This table gathers calculated formation energies for 16 crystals of space group Cm. The calculations were done in VASP 6.6.1 with PBE+D3(BJ). Note for the mean atomic mass: it comes from the formula alone, not from the calculations.

| crystal | mean atomic mass (u) | formation energy (eV/atom) |
|---|---|---|
| GaSb2AsP2 | 75.0 | 0.119 |
| As3P | 63.9 | 0.065 |
| Sb2As2Te5Se | 111.0 | −0.048 |
| Re4Te3Se2S3 | 115.1 | −0.180 |
| Ga4Te3Se2S | 85.2 | −0.275 |
| Bi4AsTeSe3Br | 135.5 | −0.293 |
| Al2Ga4Tl6Se9S3 | 98.6 | −0.339 |
| Al4Ga2Tl6Se9S3 | 95.0 | −0.361 |
| In2Bi2As3Br3 | 111.2 | −0.377 |
| ReMo3Te3Se2S3 | 92.6 | −0.515 |
| Nb3Te5Se | 110.6 | −0.538 |
| Ga6TeSe2S3 | 66.7 | −0.569 |
| Ta2W2Te3S5 | 106.1 | −0.696 |
| Nb3TeSe5 | 89.0 | −0.785 |
| Sc2BiSbTe2Se4 | 99.2 | −0.939 |
| ZrHf2TeS5 | 81.8 | −1.529 |

In this table the formation energy and the mean atomic mass are not related in any clear way. Taking only the 5 crystals that contain arsenic, we get a mean formation energy of −0.107 eV/atom. The other crystals give −0.611 eV/atom.